This table covers 13 films with (010) faces. Their band gap, electron affinity and ionisation energy were obtained from calculations with HSE06@PBE in GPAW. The geometries used here come from an earlier relaxation with PBEsol.

```
crystal	crystal structure	film	band gap (eV)	electron affinity (eV)	ionisation energy (eV)
HfO2(010)	P2_12_12	10.3 Å	3.9	1.6	5.45
TaNO(010)	P2_1/c	5.0 Å	1.7	2.3	4.01
AlBN2(010)	Cm	5.4 Å	3.3	2.6	5.92
Na2CdCl4(010)	Pbam	11.8 Å	5.2	2.8	8.01
Ga3SbAs2(010)	Cc	3.6 Å	2.2	3.3	5.50
BiF3(010)	Pnma	10.8 Å	6.1	3.4	9.42
SnPb2TeSe2(010)	Imm2	12.4 Å	1.0	3.4	4.37
Pb2TeS(010)	C2/m	17.6 Å	1.2	3.7	4.86
Al3Ga2P4N(010)	Cm	7.4 Å	2.3	3.8	6.05
Ge5Te3S2(010)	Cm	8.0 Å	1.2	3.8	4.98
GeTe2O6(010)	P2_1/c	13.7 Å	4.0	3.8	7.85
HfSnO4(010)	P2_1/m	3.5 Å	4.5	4.5	9.01
Si3GeF(010)	–	13 Å, H-capped, F at the surface	1.1	6.1	7.17
```

Crystals with a larger band gap generally have a higher ionisation energy as well. One departure from the trend concerns HfO2(010) and Si3GeF(010). The band gap is 3.9 eV for HfO2(010) and 1.1 eV for Si3GeF(010), while the ionisation energy is 5.45 eV and 7.17 eV respectively, so the ionisation energy of HfO2(010) is lower. The ionisation energy ranges from 4.01 eV for TaNO(010) to 9.42 eV for BiF3(010).